Calculated volume per atom and density for 14 crystals of two elements are tabulated here. Method: AM05, program: SIESTA.

| crystal | structure | volume per atom (Å³) | density (g/cm³) |
|---|---|---|---|
| TiPt3 | Cu3Au type | 14.71 | 17.9 |
| NiPt | CsCl type | 12.68 | 16.6 |
| TaN | NiAs type | 10.47 | 15.5 |
| Cu3Pt | Cu3Au type | 12.24 | 13.1 |
| AlMo3 | Fm-3m | 15.06 | 8.7 |
| ScRu2 | P6_3/mmc | 15.86 | 8.6 |
| CoTe2 | CdI2 type | 22.11 | 7.9 |
| NbAs2 | Pa-3 | 20.93 | 6.4 |
| BiSb | zinc blende | 44.79 | 6.1 |
| ZnO | zinc blende | 11.79 | 5.7 |
| GeSn | zinc blende | 29.29 | 5.4 |
| PbBr2 | rutile | 38.76 | 5.2 |
| CaGa2 | cubic Laves | 20.08 | 4.9 |
| SrBr2 | rutile | 39.48 | 3.5 |

The density is highest for TiPt3 and lowest for SrBr2, at 17.9 g/cm³ and 3.5 g/cm³. In most cases a higher density comes with a smaller volume per atom. The comparison between AlMo3 and ZnO breaks the pattern. The density is 8.7 g/cm³ for AlMo3 and 5.7 g/cm³ for ZnO, but the volume per atom of AlMo3, 15.06 Å³, is larger than the 11.79 Å³ found for ZnO. Density equals mean atomic mass over volume per atom. AlMo3 has more volume per atom than ZnO, but its atoms average 78.71 u against 40.69 u, and that is why AlMo3 ends up denser. The 3 crystals that contain platinum have a mean density of 15.9 g/cm³. The others average 7.1 g/cm³.